The table lists the band gap and surface energy of 11 films with (11-20) faces. All values were calculated with PBE in GPAW.

```
crystal,crystal structure,film,band gap (eV),surface energy (J/m²)
Ge2SnPb(11-20),P3m1,6.7 Å,0.00,0.49
MoN(11-20),WC type,8.6 Å,0.00,1.86
TaNbMo3(11-20),R3m,6.8 Å,0.00,2.80
CaSi2(11-20),CdI2 type,7.8 Å,0.00,0.77
SiGe6C(11-20),P3m1,5.8 Å,0.00,0.65
LiCuPb(11-20),P6_3/mmc,7.0 Å,0.00,0.64
CaV2As2(11-20),P-3m1,7.9 Å,0.00,1.15
GaCuS2(11-20),P3m1,5.7 Å,0.83,0.37
CaZn2As2(11-20),P-3m1,4.2 Å,1.50,0.55
CaCdAsCl(11-20),P-6m2,9.3 Å,1.53,0.21
CsRbI2(11-20),R-3m,10.8 Å,3.43,0.14
```

Of all entries, TaNbMo3(11-20) shows the highest surface energy (2.80 J/m²). The lowest surface energy belongs to CsRbI2(11-20) (0.14 J/m²). Sorting by band gap roughly sorts by surface energy in the opposite direction. The match is not exact. CaZn2As2(11-20) and Ge2SnPb(11-20) do not fit the tendency. The band gap is 1.50 eV for CaZn2As2(11-20) and 0.00 eV for Ge2SnPb(11-20). The surface energy is 0.55 J/m² for CaZn2As2(11-20) and 0.49 J/m² for Ge2SnPb(11-20), so the surface energy of CaZn2As2(11-20) is higher.